## Maximum gap near the Fermi level, change in volume per atom and distance to the site's neighbours of point defects in crystals that contain indium

The table below lists the maximum gap near the Fermi level, change in volume per atom and distance to the site's neighbours of 13 point defects in crystals that contain indium, calculated with r2SCAN in the unnamed plane-wave code.

\begin{tabular}{lrrrrr}
\hline
crystal & crystal structure & defect & max. gap near the Fermi level (eV) & change in volume (\%) & mean distance to neighbours (Å) \\
\hline
Al3InO6 & R3 & Ga-doped, cell of 40 atoms & 4.34 & 0.6 & 1.9925 \\
NbInO4 & P2/c & Zn-doped, cell of 24 atoms & 3.72 & -1.4 & 2.1242 \\
In2Ge2O7 & Fd-3m & Ga-doped, cell of 44 atoms & 1.94 & 0.7 & 1.9610 \\
MgIn4HgS8 & F-43m & Zn-doped, cell of 56 atoms & 1.48 & -1.1 & 2.3823 \\
YScInN3 & P3m1 & Hf-doped, cell of 24 atoms & 1.38 & -1.9 & 2.2668 \\
Al2In2As3P & Fmm2 & 10\% Hg & 1.21 & -0.1 & 2.6094 \\
Ga3InCu4O8 & P2/m & Al-doped, cell of 32 atoms & 1.14 & -1.0 & 1.9555 \\
GaIn2AsP2 & Cc & 25\% Sn & 0.50 & 2.4 & 2.6426 \\
CuInS2 & P-4m2 & Cd-doped, cell of 32 atoms & 0.48 & 0.0 & 2.5244 \\
InAgSe2 & I-42d & S-doped, cell of 40 atoms & 0.42 & -0.7 & 2.5203 \\
InCuSe2 & I-42d & 10\% Sb & 0.37 & 1.0 & 2.7791 \\
AlInSbP & R3m & 14.3\% S & 0.34 & 1.2 & 2.6251 \\
GaIn2As3 & Imm2 & Ge-doped, cell of 30 atoms & 0.25 & 0.1 & 2.5350 \\
\hline
\end{tabular}

InCuSe2 with 10% Sb has the largest distance to the site's neighbours in the set, at 2.7791 Å, while the smallest distance to the site's neighbours belongs to Al-doped Ga3InCu4O8, at 1.9555 Å. There is a general trend for the maximum gap near the Fermi level to fall as the distance to the site's neighbours rises, although it does not hold for every crystal. Zn-doped NbInO4 goes against the trend when set beside Al-doped Ga3InCu4O8. Its distance to the site's neighbours is larger, 2.1242 Å against 1.9555 Å, while its maximum gap near the Fermi level is larger, 3.72 eV against 1.14 eV. Compare Ga-doped Al3InO6 (distance to the site's neighbours 1.9925 Å, maximum gap near the Fermi level 4.34 eV) with Ga-doped In2Ge2O7 (distance to the site's neighbours 1.9610 Å, maximum gap near the Fermi level 1.94 eV). The distance to the site's neighbours nearly agrees, while the maximum gap near the Fermi level does not. If we split the table into crystals that contain oxygen and those that do not, the 4 in the first group have a mean distance to the site's neighbours of 2.0083 Å and the rest a mean of 2.5428 Å.